Maximum shift of a host atom and outward shift of the neighbours of point defects in crystals that contain niobium

The maximum shift of a host atom and outward shift of the neighbours shown for these 14 point defects in crystals that contain niobium are calculated values, obtained with PET-OMAD-S in UPET.

```
crystal     crystal structure                                                                 defect  max. shift of a host atom (Å)  mean outward shift of neighbours (Å)
NbN                   WC type                                            N vacancy, cell of 35 atoms                           0.01                                  0.01
Ti2Ta2NbC5                 Cm                      Ti-on-Ta antisite (site 1 of 2), cell of 30 atoms                           0.02                                 −0.02
BaSrZrNbO6              F-43m                                    Sr-on-Ba antisite, cell of 40 atoms                           0.03                                 −0.03
TaNb3N4                  Pmm2                    N vacancy (next to 5 Nb and 1 Ta), cell of 31 atoms                           0.03                                 −0.02
ScNbB2                 Pmc2_1                                    Sc-on-Nb antisite, cell of 32 atoms                           0.04                                  0.03
TaNbAl6                  C2/m      Nb-on-Al antisite (next to 8 Al, 3 Nb and 1 Ta), cell of 24 atoms                           0.05                                  0.00
Zr3NbC4                  R-3m                             Zr vacancy (site 1 of 2), cell of 31 atoms                           0.08                                  0.07
ZrNbCN                 P4/mmm  Zr vacancy, +3.6% biaxial strain in the (001) plane, cell of 31 atoms                           0.08                                  0.04
TiTa2NbC4                P2/m                                           Ti vacancy, cell of 31 atoms                           0.09                                  0.03
Hf2Ti2NbN5                R3m                                    Hf-on-Nb antisite, cell of 40 atoms                           0.09                                 −0.01
Hf2Ti3NbC6               C2/m              C vacancy (next to 2 Hf, 1 Nb and 3 Ti), cell of 23 atoms                           0.12                                  0.07
NbW2Si5Ge                  Cm             Ge-on-W antisite (next to 2 Ge and 8 Si), cell of 27 atoms                           0.13                                  0.09
NbAl2Ru3                 Cmmm                     Nb-on-Ru antisite (14-fold site), cell of 24 atoms                           0.20                                  0.04
NbSiC2                    R3m             Si-on-C antisite (next to 3 Nb and 1 Si), cell of 28 atoms                           0.73                                  0.33
```

Crystals with a larger maximum shift of a host atom tend to have a larger outward shift of the neighbours as well. The rule does not hold for every pair. The Hf-on-Nb antisite in Hf2Ti2NbN5 has a larger maximum shift of a host atom than the Sc-on-Nb antisite in ScNbB2 (0.09 Å against 0.04 Å), yet a smaller outward shift of the neighbours (−0.01 Å against 0.03 Å).